Calculated values of outward shift of the neighbours and maximum shift of a host atom are given for 13 point defects in crystals that contain nitrogen. All calculations were carried out in Quantum ESPRESSO at the PBE level.

| crystal | crystal structure | defect | mean outward shift of neighbours (Å) | max. shift of a host atom (Å) |
|---|---|---|---|---|
| Zr2HfN3 | I4/mmm | Hf-on-Zr antisite, cell of 30 atoms | -0.04 | 0.0 |
| ZrTiN2 | R-3m | Zr-on-Ti antisite, cell of 28 atoms | 0.05 | 0.1 |
| Zr3CN2 | P-3m1 | N vacancy, cell of 23 atoms | 0.06 | 0.1 |
| Ti4C3N | R-3m | N vacancy, cell of 31 atoms | 0.06 | 0.1 |
| ScAl5N6 | R3 | N vacancy (site 1 of 4), cell of 23 atoms | -0.02 | 0.1 |
| ZrTiNbN3 | I4mm | Nb-on-Ti antisite, −1% biaxial strain in the (001) plane, cell of 30 atoms | 0.05 | 0.1 |
| Ti4CN3 | R-3m | Ti vacancy (next to 3 C and 3 N), cell of 31 atoms | 0.07 | 0.1 |
| Ge3N4 | I-43d | N vacancy, cell of 27 atoms | -0.09 | 0.1 |
| HfTiN | Pmn2_1 | Ti vacancy, cell of 23 atoms | 0.06 | 0.1 |
| Sn3N4 | Fd-3m | Sn vacancy (6-fold site), cell of 27 atoms | 0.16 | 0.2 |
| Si4GeSnN8 | Pm | Sn-on-Si antisite (site 3 of 4), cell of 28 atoms | 0.23 | 0.4 |
| ZnSiN2 | P3m1 | Si vacancy, cell of 35 atoms | 0.74 | 0.7 |
| Al6C3N2 | R-3m | Al vacancy (next to 1 C and 3 N), cell of 32 atoms | 0.15 | 0.8 |

The maximum shifts of a host atom roughly follow the outward shifts of the neighbours, with the larger maximum shifts of a host atom found mostly among the crystals of larger outward shift of the neighbours. A counterexample is the Sn-on-Si antisite in Si4GeSnN8, whose outward shift of the neighbours (0.23 Å) is larger than that of the Al vacancy in Al6C3N2 (0.15 Å) but whose maximum shift of a host atom (0.4 Å) is smaller than the value for the Al vacancy in Al6C3N2 (0.8 Å). Of the crystals listed, the Si vacancy in ZnSiN2 has the largest outward shift of the neighbours, 0.74 Å, and the N vacancy in Ge3N4 has the smallest outward shift of the neighbours, -0.09 Å.